Below are the elastic constant C12 and elastic constant C13 of 9 crystals of space group P3m1. The values come from PET-OMat-S calculations done in UPET, not from measurement. The mean atomic mass is not a result of the calculations. It follows directly from the formula.

```
crystal	C12 (GPa)	mean atomic mass (u)	C13 (GPa)
CdPbTe2	19	144	20.4
Co7Ir3	125	99	104.5
Cd2HgSeS2	38	95	32.7
In6SbP5	37	80	29.3
MnCuSe2	55	69	44.5
GaIn2AsN2	64	67	59.6
BSbP2	22	49	-6.0
Mg3Zn2CdS6	45	42	37.3
YScAlN3	127	34	82.5
```

Co7Ir3 has the highest elastic constant C13 in the table, 104.5 GPa, and BSbP2 the lowest, −6.0 GPa. The elastic constant C13 and the elastic constant C12 broadly follow each other in this table: where one is higher, the other is mostly higher. Against the tendency, the elastic constant C12 of CdPbTe2 is lower than that of BSbP2 (19 GPa against 22 GPa), even though CdPbTe2 has the higher elastic constant C13 (20.4 GPa against −6.0 GPa).